Calculations with HSEsol in VASP 6.6.1 were carried out for 12 crystals that contain sulfur, and the resulting band gaps are tabulated below. The calculations were performed on structures previously relaxed with PBE. The mean atomic mass is not a result of the calculations but follows directly from the chemical formula.

| crystal | structure | mean atomic mass (u) | band gap (eV) |
|---|---|---|---|
| ZrWS4 | P222_1 | 67 | 0.000 |
| WS3 | P6/mmm | 70 | 0.000 |
| ZnCd2Te2S | P3m1 | 96 | 0.610 |
| AlGaAg2S4 | Ama2 | 55 | 0.889 |
| Cd2SeS | Pmc2_1 | 84 | 1.481 |
| ZnCr2S4 | spinel | 43 | 1.577 |
| Li2ScBiS4 | C2/m | 50 | 2.452 |
| Mg2Zn2SeS3 | P3m1 | 44 | 2.759 |
| AlCuS2 | I-42d | 39 | 2.919 |
| TiSO5 | Pnma | 23 | 3.584 |
| NaLiS | half-Heusler | 21 | 3.992 |
| NaH6SO6F | R3 | 12 | 6.439 |

As a rule, though not without exceptions, the band gap is smaller for those crystals whose mean atomic mass is higher. Exceptions do occur. For Cd2SeS, a mean atomic mass of 84 u is found together with a band gap of 1.481 eV, and for ZrWS4, a mean atomic mass of 67 u together with a band gap of 0.000 eV. Thus Cd2SeS has the higher mean atomic mass, but its band gap is larger.